We calculated the volume per atom and Poisson's ratio of 9 crystals of space group Imm2 with PET-OMat-S in UPET 0.3.1. The table collects the results.

```
crystal,volume per atom (Å³),Poisson's ratio
AlGaInSb3,32.178,0.269
Ge7Sn3,27.477,0.225
Al2Se2S,25.209,0.213
Al5GaIn2As8,24.989,0.261
Zn3SeS2,21.283,0.288
NbWMo2,16.436,0.322
Al2CuAg,15.202,0.349
TaNbAl2O8,10.654,0.315
ZrV2CN2,10.239,0.279
```

As a tendency, a lower Poisson's ratio is found together with a larger volume per atom. Against this tendency, NbWMo2 has a larger volume per atom than ZrV2CN2 (16.436 Å³ and 10.239 Å³) and still a higher Poisson's ratio (0.322 and 0.279). AlGaInSb3 is a further exception: its volume per atom is larger than that of Al2Se2S (32.178 Å³ vs. 25.209 Å³), yet its Poisson's ratio is higher than that of Al2Se2S (0.269 vs. 0.213). The Poisson's ratio is highest for Al2CuAg (0.349) and lowest for Al2Se2S (0.213).